For 8 crystals that contain tellurium, we calculated the effective hole mass and minimum direct gap with MS2 in VASP 6.6.1, and the results are collected in the table below. The crystal structures used here had previously been relaxed with PBE+D3(BJ). The mean atomic mass is not a calculated quantity but follows directly from the chemical formula.

```
crystal	structure	hole mass (mₑ)	mean atomic mass (u)	minimum direct gap (eV)
Sb2Te3	Pnma	1.673	125.26	0.5
Sb4TeSeS2I4	Pm	1.668	105.44	1.2
W2TeSe3	P3m1	0.922	122.03	1.2
ScSbTeSe2	R3m	0.689	90.45	1.2
ScBiTe2Se	R3m	0.148	117.62	0.6
BiSbTeSe2	R3m	0.131	123.26	0.4
SbAsTeSe2	R3m	0.115	96.44	0.4
As2Te2Se	R-3m	0.113	96.80	0.3
```

With few exceptions, the minimum direct gap is larger where the effective hole mass is larger. Exceptions do occur. Sb2Te3 has a larger effective hole mass than ScSbTeSe2 (1.673 mₑ against 0.689 mₑ), yet its minimum direct gap is smaller (0.5 eV against 1.2 eV). Although their effective hole masses are almost equal, 1.673 mₑ for Sb2Te3 and 1.668 mₑ for Sb4TeSeS2I4, the minimum direct gaps differ markedly: 0.5 eV against 1.2 eV. The effective hole mass ranges from 0.113 mₑ for As2Te2Se to 1.673 mₑ for Sb2Te3.